Listed here are 11 crystals of space group R-3m with their mean nearest-neighbour distance and Fermi velocity. All values were calculated with LDA in VASP.

| crystal | mean nearest-neighbour distance (Å) | mean Fermi velocity (×10⁵ m/s) |
|---|---|---|
| Hg2SeS | 2.746 | 5.945 |
| PtRh | 2.703 | 4.495 |
| GaAlAs2 | 2.618 | 7.426 |
| TiWSi2 | 2.485 | 3.999 |
| TiMoSi2 | 2.478 | 3.532 |
| ZnNi | 2.466 | 4.519 |
| ZrMoC2 | 2.207 | 5.058 |
| ZrTiN2 | 2.156 | 6.863 |
| Mo2BC | 2.156 | 4.212 |
| Mo2N | 2.119 | 4.226 |
| Ti2CN | 2.109 | 6.165 |

Between mean nearest-neighbour distance and Fermi velocity, the table shows no evident trend.